I ran MACE-MPA-0 calculations in MACE 0.3.16 for 9 crystals that contain oxygen and collected their Debye temperature, formation energy and Poisson's ratio in the table below.

| crystal | elastic Debye temperature (K) | formation energy (eV/atom) | Poisson's ratio |
|---|---|---|---|
| K2TaBiO6 (Fm-3m) | 491.94 | -2.027 | 0.212 |
| Li4SiGeO6 (Cm) | 600.03 | -2.389 | 0.243 |
| SrSn2PbO6 (Pmm2) | 425.77 | -1.938 | 0.249 |
| Cs5RbBr2O2 (I4/mmm) | 155.61 | -1.362 | 0.269 |
| AlGaO3 (R32) | 750.13 | -2.573 | 0.277 |
| Sr2RuSnO6 (Fm-3m) | 473.74 | -2.069 | 0.292 |
| LaSmCuO4 (I4mm) | 389.23 | -2.782 | 0.312 |
| MgZn2Cd3O6 (P3m1) | 388.87 | -1.513 | 0.346 |
| MgZnCd2O4 (Pm) | 312.40 | -1.641 | 0.375 |

The data show an inverse link between Debye temperature and formation energy, although some crystals may not follow it. Not every crystal fits. Compared with LaSmCuO4, K2TaBiO6 has a higher Debye temperature (491.94 K versus 389.23 K) but a higher formation energy (-2.027 eV/atom versus -2.782 eV/atom). I find the highest formation energy for Cs5RbBr2O2, -1.362 eV/atom, and the lowest formation energy for LaSmCuO4, -2.782 eV/atom.